For 17 crystals that contain tin I calculated the Young's modulus and elastic constant C12 with PET-OMat-S+D3(BJ), using UPET, and collected the results below.

```
crystal       structure  Young's modulus (GPa)  C12 (GPa)
Si7SnC8             R3m                 390.03       99.3
Li2WSnO6             R3                 208.55       55.9
GeSn5C4             I-4                 164.82       55.0
Hf2AgIrSn2          R3m                 134.69       88.8
ZrHfSnS6           P3m1                  66.29       34.8
Zr3SnSe7S          P3m1                  60.34       25.9
PtSn2SeS5          P3m1                  60.02       43.0
ZrHfSn3Se5S5       P3m1                  53.45       31.8
Zr2Sn3Se5S5        P3m1                  52.48       30.0
GeSnSe3S           P3m1                  50.56       44.0
GeSn3Se4S4         P3m1                  48.81       39.8
Sn3Se4S2             R3                  46.48       34.3
SnBi2Sb2Te7       P-3m1                  44.93       21.0
MgSn2I3Br3        P-31m                  28.67       22.1
Cs2SnPbCl6         P4/m                  23.21       18.3
CsRbSn2I6        P4/mmm                  20.01        4.9
SnPbBr6              R3                  14.91       12.0
```

On the whole, elastic constant C12 goes up with Young's modulus: where the Young's modulus is higher, the elastic constant C12 tends to be higher too. This does not hold for Zr3SnSe7S and GeSn3Se4S4, though: the Young's modulus of Zr3SnSe7S is higher (60.34 GPa compared with 48.81 GPa), yet its elastic constant C12 is lower than that of GeSn3Se4S4 (25.9 GPa compared with 39.8 GPa).

ZrHfSnS6 and GeSnSe3S are another exception: ZrHfSnS6 has the higher Young's modulus (66.29 GPa against 50.56 GPa), yet its elastic constant C12 is lower (34.8 GPa against 44.0 GPa). Si7SnC8 has the highest Young's modulus in the table at 390.03 GPa, and SnPbBr6 the lowest at 14.91 GPa.